Below are the work function and net spin moment per atom of 9 films that contain chromium. They were calculated with SIESTA, using PBEsol. Structural relaxation had been done earlier with PBE, and those structures were used as input.

```
crystal         crystal structure                    film  work function (eV)  net moment per atom (μB)
ZrTiCrN3(010)                Imm2                   8.8 Å                 3.0                       0.4
CrTe(11-20)             NiAs type                   8.2 Å                 4.3                       2.0
CrMoSiGe(001)                P2_1                   4.8 Å                 4.5                       0.4
CrNiTe2(010)                 Imm2                   5.7 Å                 4.6                       0.9
Cr3Fe2B5(001)                   –  7 Å, Fe at the surface                 4.7                       0.4
CrSb(10-10)             NiAs type                  10.4 Å                 4.8                       1.5
Cr3Se4(001)                  C2/m                  17.2 Å                 4.8                       1.4
VCrBC(110)                      –  8 Å, Cr at the surface                 4.9                       0.0
CrAgSe2(11-20)                R3m                   3.8 Å                 5.0                       0.8
```

The largest net spin moment per atom was found for CrTe(11-20), at 2.0 μB. The smallest net spin moment per atom belonged to VCrBC(110), at 0.0 μB. The work function showed no clear dependence on net spin moment per atom across the table.